**Films that contain cadmium: mean nearest-neighbour distance, minimum direct gap and electron affinity**

The following table gives the mean nearest-neighbour distance, minimum direct gap and electron affinity for 7 films that contain cadmium. Every entry is the result of a PBEsol calculation performed with VASP.

```json
[
  {"crystal": "MgCdSeS(11-20)", "crystal structure": "P3m1", "film": "4.2 Å", "mean nearest-neighbour distance (Å)": 2.4313, "minimum direct gap (eV)": 2.776, "electron affinity (eV)": 3.589},
  {"crystal": "Cd5Se2S3(010)", "crystal structure": "Cm", "film": "4.2 Å", "mean nearest-neighbour distance (Å)": 2.4761, "minimum direct gap (eV)": 2.016, "electron affinity (eV)": 3.849},
  {"crystal": "ZnCdAsI(11-20)", "crystal structure": "R3m", "film": "6.6 Å", "mean nearest-neighbour distance (Å)": 2.4892, "minimum direct gap (eV)": 1.591, "electron affinity (eV)": 3.749},
  {"crystal": "CdHgTeS(11-20)", "crystal structure": "R3m", "film": "8.7 Å", "mean nearest-neighbour distance (Å)": 2.5572, "minimum direct gap (eV)": 0.917, "electron affinity (eV)": 4.458},
  {"crystal": "CdS(001)", "crystal structure": "rock salt", "film": "5.4 Å", "mean nearest-neighbour distance (Å)": 2.6137, "minimum direct gap (eV)": 1.861, "electron affinity (eV)": 4.495},
  {"crystal": "ZnCd4Te4Se(11-20)", "crystal structure": "R3m", "film": "4.5 Å", "mean nearest-neighbour distance (Å)": 2.6408, "minimum direct gap (eV)": 1.990, "electron affinity (eV)": 3.464},
  {"crystal": "SrCd2Sb2(10-11)", "crystal structure": "–", "film": "7 Å, Sr at the surface", "mean nearest-neighbour distance (Å)": 2.9324, "minimum direct gap (eV)": 0.797, "electron affinity (eV)": 3.530}
]
```

No crystal in the table exceeds MgCdSeS(11-20) in minimum direct gap (2.776 eV), and none falls below SrCd2Sb2(10-11) (0.797 eV). I find that mean nearest-neighbour distance and minimum direct gap tend to move in opposite directions: where the mean nearest-neighbour distance is larger, the minimum direct gap is usually smaller. A counterexample: ZnCd4Te4Se(11-20) (mean nearest-neighbour distance 2.6408 Å, minimum direct gap 1.990 eV) and ZnCdAsI(11-20) (mean nearest-neighbour distance 2.4892 Å, minimum direct gap 1.591 eV). The mean nearest-neighbour distance of ZnCd4Te4Se(11-20) is larger, yet its minimum direct gap is larger. The mean minimum direct gap is 2.261 eV for the 3 crystals that contain selenium and 1.292 eV for all the others.